### Computed change in volume per atom and substitution energy across point defects in crystals that contain copper

Each of the 8 point defects in crystals that contain copper in the table was calculated with PET-MAD-S 1.6+D3(BJ) in UPET, and the columns give the resulting change in volume per atom and substitution energy.

| crystal | crystal structure | defect | change in volume (%) | substitution energy (eV) |
|---|---|---|---|---|
| CdCu2SnSe4 | I-42m | P-doped, cell of 32 atoms | -1.0 | 0.94 |
| GaInCu2Se4 | I-4 | Cd-doped, cell of 32 atoms | 1.2 | 0.41 |
| Cu3PSe4 | I-42m | As-doped, cell of 32 atoms | 1.2 | 0.19 |
| GaCuTe2 | I-42d | Zn-doped, cell of 32 atoms | -0.4 | -0.07 |
| GaCuSe2 | I-42d | Cd-doped, cell of 40 atoms | 1.8 | -0.21 |
| CuAuO | Cmme | Hg-doped, cell of 24 atoms | 1.6 | -0.26 |
| InCuTe2 | I-42d | Cd-doped, cell of 32 atoms | 2.3 | -0.36 |
| Cu2ZnSnS4 | I-4 | Mg-doped, cell of 32 atoms | 1.8 | -1.75 |

The substitution energy generally runs against the change in volume per atom: a larger change in volume per atom mostly comes with a lower substitution energy. Compare Cd-doped GaInCu2Se4 and Zn-doped GaCuTe2: the change in volume per atom is 1.2 % for Cd-doped GaInCu2Se4 and -0.4 % for Zn-doped GaCuTe2, yet the substitution energy of Cd-doped GaInCu2Se4, 0.41 eV, is higher than that of Zn-doped GaCuTe2, -0.07 eV.

The substitution energy ranges from -1.75 eV for Mg-doped Cu2ZnSnS4 to 0.94 eV for P-doped CdCu2SnSe4. The 4 crystals that contain selenium have a mean substitution energy of 0.33 eV, the others a mean of -0.61 eV.

All defects are neutral. Their energies are given for atoms exchanged with the pure elements.